## Films with (100) faces and their calculated electron affinity, ionisation energy and band gap

Calculated values of the electron affinity, ionisation energy and band gap are reported for 20 films with (100) faces. All calculations were performed with GPAW 26.7.0 at the LDA level. All calculations were carried out on structures previously relaxed with PBEsol.

| crystal | crystal structure | film | electron affinity (eV) | ionisation energy (eV) | band gap (eV) |
|---|---|---|---|---|---|
| BaZnAsF(100) | P4/nmm | 8.4 Å | 2.88 | 3.805 | 0.9 |
| Si3GeSn2(100) | I-4m2 | 6.2 Å, H-capped | 3.60 | 4.621 | 1.0 |
| Pb3Te2S(100) | I4/mmm | 8.9 Å | 4.09 | 4.767 | 0.7 |
| MgCu2O3(100) | Pmmn | 8.0 Å | 4.66 | 4.838 | 0.2 |
| CsInSe3(100) | P2_1/c | 8.0 Å | 3.23 | 4.888 | 1.7 |
| Ga5Sb3As2(100) | – | 8 Å, As at the surface | 4.20 | 4.893 | 0.7 |
| LiCuBr2(100) | Pmn2_1 | 6.0 Å | 2.74 | 4.992 | 2.2 |
| CdPbS2(100) | Pmn2_1 | 5.8 Å | 4.56 | 5.246 | 0.7 |
| Ga2InP3(100) | Imm2 | 7.9 Å | 4.22 | 5.449 | 1.2 |
| ZrO2(100) | – | 9 Å, Zr at the surface | 2.49 | 5.472 | 3.0 |
| Hf3Sn2O10(100) | – | 9 Å, Sn at the surface | 5.51 | 5.902 | 0.4 |
| AlGa2P3(100) | Imm2 | 3.9 Å | 4.03 | 5.920 | 1.9 |
| BaTa2O6(100) | Pbam | 6.1 Å | 3.21 | 5.976 | 2.8 |
| HfO2(100) | P4_2/nmc | 7.1 Å | 2.50 | 6.121 | 3.6 |
| LiGaO2(100) | Pna2_1 | 5.4 Å | 2.86 | 6.303 | 3.4 |
| SnSiO4(100) | Pmn2_1 | 7.4 Å | 6.22 | 6.552 | 0.3 |
| AlGa3O6(100) | – | 12 Å, Al at the surface | 4.54 | 7.091 | 2.6 |
| Al2O3(100) | C2/m | 22.9 Å | 2.78 | 7.112 | 4.3 |
| ZnCl2(100) | Pna2_1 | 12.8 Å | 4.29 | 7.323 | 3.0 |
| SnO2(100) | P4_2/mnm | 4.8 Å | 6.38 | 8.121 | 1.7 |

The largest band gap is found for Al2O3(100) (4.3 eV), the smallest for MgCu2O3(100) (0.2 eV). A broad inverse correlation between band gap and electron affinity is observed, with a larger band gap mostly going together with a smaller electron affinity. One counterexample is found in ZnCl2(100), whose band gap is larger than that of BaZnAsF(100) (3.0 eV against 0.9 eV) while its electron affinity is larger (4.29 eV against 2.88 eV). For the 3 crystals that contain aluminium, the band gap averages 2.9 eV, against 1.6 eV for all other entries.